## Crystals of space group C2/m: mean nearest-neighbour distance, Debye temperature and shear modulus

Below are 13 crystals of space group C2/m. Their mean nearest-neighbour distance, Debye temperature and shear modulus were calculated using PBEsol as implemented in the unnamed plane-wave code.

```
crystal     mean nearest-neighbour distance (Å)  elastic Debye temperature (K)  shear modulus (GPa)
CaMgSe2                                    2.67                          214.4                12.47
LiAsSe2                                    2.49                          238.9                19.04
Al5Cu                                      2.74                          421.4                35.27
SiSn                                       2.47                          318.6                37.93
Al3Cu                                      2.65                          428.5                40.40
Li3In2CoO6                                 2.01                          483.5                55.26
TiO2                                       1.85                          608.7                64.16
ZrHfGe2O8                                  1.93                          523.9                83.90
Mg2SiGeO6                                  1.88                          724.0                94.21
TaPt5                                      2.73                          304.4               107.16
Sc3GaIn2N6                                 2.21                          610.7               108.40
TiNbCN                                     2.15                          816.3               195.36
HfMo2N3                                    2.17                          660.8               209.64
```

Al5Cu has the largest mean nearest-neighbour distance in the table (2.74 Å), and TiO2 the smallest mean nearest-neighbour distance (1.85 Å). On the whole, the mean nearest-neighbour distance is smaller where the Debye temperature is higher. Compare TiNbCN and TiO2: 816.3 K against 608.7 K for the Debye temperature, but 2.15 Å against 1.85 Å for the mean nearest-neighbour distance, so the mean nearest-neighbour distance of TiNbCN is larger despite its higher Debye temperature.